The table below lists the basal-plane Drude plasma energy and volume per atom of 10 crystals that contain rhodium, all calculated with PBEsol in VASP.

```json
[
  {"crystal": "TaAl3Rh2", "structure": "P4mm", "basal-plane Drude plasma energy (eV)": 2.726, "volume per atom (Å³)": 14.4},
  {"crystal": "YRh2Ge2", "structure": "I4/mmm", "basal-plane Drude plasma energy (eV)": 3.384, "volume per atom (Å³)": 17.1},
  {"crystal": "AuRh", "structure": "P4/nmm", "basal-plane Drude plasma energy (eV)": 5.016, "volume per atom (Å³)": 15.3},
  {"crystal": "Al3AgPtRh", "structure": "P4mm", "basal-plane Drude plasma energy (eV)": 5.776, "volume per atom (Å³)": 14.4},
  {"crystal": "Cu2PtRh", "structure": "P4/mmm", "basal-plane Drude plasma energy (eV)": 5.787, "volume per atom (Å³)": 12.9},
  {"crystal": "CuRh", "structure": "P3m1", "basal-plane Drude plasma energy (eV)": 6.105, "volume per atom (Å³)": 12.7},
  {"crystal": "Co3Rh", "structure": "P-6m2", "basal-plane Drude plasma energy (eV)": 6.270, "volume per atom (Å³)": 11.4},
  {"crystal": "Ga2PtRh", "structure": "P4/mmm", "basal-plane Drude plasma energy (eV)": 6.572, "volume per atom (Å³)": 14.1},
  {"crystal": "Al3RhRu2", "structure": "P4/mmm", "basal-plane Drude plasma energy (eV)": 6.588, "volume per atom (Å³)": 13.2},
  {"crystal": "CuRh", "structure": "P-3m1", "basal-plane Drude plasma energy (eV)": 7.015, "volume per atom (Å³)": 12.6}
]
```

As a rule, though not without exceptions, the crystals whose volume per atom is larger are those whose basal-plane Drude plasma energy is lower. You can see an exception in Ga2PtRh and Cu2PtRh: Ga2PtRh has the larger volume per atom of the two, 14.1 Å³ compared with 12.9 Å³, and still its basal-plane Drude plasma energy (6.572 eV) is higher than that of Cu2PtRh (5.787 eV).